# Band gaps across crystals of two elements, computed values

For 10 crystals of two elements we computed the band gaps with LDA in ABINIT, and the results are collected in the table. Before these calculations, the structures had already been relaxed with r2SCAN+D3(BJ). The mean atomic mass in the table is not a result of the calculations but follows directly from the formula.

```
crystal  structure  mean atomic mass (u)  band gap (eV)
PtO2     CdI2 type                    76            1.2
WS3         P4/ncc                    70            0.9
MoS3        P4/ncc                    48            0.8
PdO2     CdI2 type                    46            0.8
ZrS2     CdI2 type                    52            0.7
NiO2     CdI2 type                    30            0.6
Te2C          Cmce                    89            0.5
GaTe           R3m                    99            0.3
InS      rock salt                    73            0.0
SnO         P4/nmm                    67            0.0
```

Moving one element down its group gives the series NiO2 0.6 eV, PdO2 0.8 eV, PtO2 1.2 eV, and the band gap increases at every step. The mean atomic mass does not follow the band gap in any clear way across these crystals.